**Elastic constant C11 and Poisson's ratio for a set of crystals that contain tantalum**

Listed here are the elastic constant C11 and Poisson's ratio of 8 crystals that contain tantalum, as obtained from LDA calculations run in GPAW 26.7.0.

| crystal | C11 (GPa) | Poisson's ratio |
|---|---|---|
| TaNbW2 (F-43m) | 427.1 | 0.349 |
| TaHg3 (Cu3Au type) | 194.0 | 0.341 |
| TaRuW2 (F-43m) | 473.2 | 0.319 |
| TaPbNO2 (P4/mmm) | 449.9 | 0.279 |
| TaP (I4_1md) | 383.4 | 0.269 |
| TaB2 (P6/mmm) | 657.6 | 0.222 |
| HfTaC2 (P4/mmm) | 600.1 | 0.205 |
| TiTaC2 (P4/mmm) | 629.7 | 0.204 |

Of the crystals in the table, TaB2 has the highest elastic constant C11 (657.6 GPa) and TaHg3 the lowest (194.0 GPa). In most cases, the crystals with a higher elastic constant C11 are those with a lower Poisson's ratio. Compare TaRuW2 with TaP. The elastic constant C11 of TaRuW2 is higher (473.2 GPa against 383.4 GPa), while its Poisson's ratio is higher (0.319 against 0.269), contrary to the tendency.